### Crystals of space group P3m1: longitudinal speed of sound, elastic constant C13 and elastic constant C33

The longitudinal speed of sound, elastic constant C13 and elastic constant C33 given here for 11 crystals of space group P3m1 are computed values. They come from PET-OMAD-S calculations carried out with UPET 0.3.1.

| crystal | longitudinal speed of sound (km/s) | C13 (GPa) | C33 (GPa) |
|---|---|---|---|
| Zn3CdS4 | 4.91 | 45.06 | 136.6 |
| Ga2InAs2N | 4.23 | 46.56 | 161.7 |
| CaGaGeH | 4.68 | 26.96 | 62.8 |
| SiGe4Sn | 4.56 | 34.76 | 119.8 |
| Al3P2N | 7.82 | 62.46 | 220.8 |
| HgPb2TeS2 | 2.05 | 6.52 | 22.0 |
| B3P2N | 11.23 | 62.95 | 576.0 |
| AlIn2SbAs2 | 4.03 | 30.96 | 102.8 |
| Al3Ga3Sb5P | 4.34 | 29.11 | 102.3 |
| Ga3P2N | 5.90 | 55.19 | 203.7 |
| Mg3Cd3Se5S | 3.94 | 36.69 | 75.5 |

Crystals with a higher elastic constant C33 tend to have a higher longitudinal speed of sound. The trend is not strict. The trend does not hold for Ga2InAs2N and CaGaGeH. Ga2InAs2N has a higher elastic constant C33 than CaGaGeH (161.7 GPa and 62.8 GPa). Its longitudinal speed of sound of 4.23 km/s is still lower than the 4.68 km/s of CaGaGeH.